I ran LDA calculations in VASP for 14 crystals of space group C2/m, and the table gives the resulting minimum direct gaps. The mean atomic mass is not a result of the calculations. It follows directly from the formula.

\begin{tabular}{lrr}
\hline
crystal & mean atomic mass (u) & minimum direct gap (eV) \\
\hline
MgTiO3 & 24 & 3.89 \\
Si3SnO8 & 28 & 3.59 \\
Mg3Zn2O5 & 28 & 3.11 \\
Sc4GaN5 & 32 & 1.15 \\
ZnSnO3 & 46 & 0.95 \\
Y6InBN8 & 48 & 0.92 \\
CdSnO3 & 56 & 0.55 \\
SiGe3 & 61 & 0.31 \\
InS & 73 & 1.32 \\
Ga4Hg11P4Cl16 & 91 & 2.39 \\
InSe & 97 & 0.97 \\
Ba8Bi4NF & 141 & 0.21 \\
SnPb5Te6 & 160 & 0.32 \\
BiI & 168 & 0.42 \\
\hline
\end{tabular}

Crystals with a larger minimum direct gap tend to have a lower mean atomic mass, although the trend is not strict. This does not hold for Ga4Hg11P4Cl16 and ZnSnO3. Although the minimum direct gap of Ga4Hg11P4Cl16 is larger (2.39 eV compared with 0.95 eV), its mean atomic mass is higher (91 u compared with 46 u). For the 5 crystals that contain oxygen, the minimum direct gap averages 2.42 eV. The remaining crystals average 0.89 eV. Of the crystals listed, MgTiO3 has the largest minimum direct gap, at 3.89 eV, while Ba8Bi4NF has the smallest, at 0.21 eV.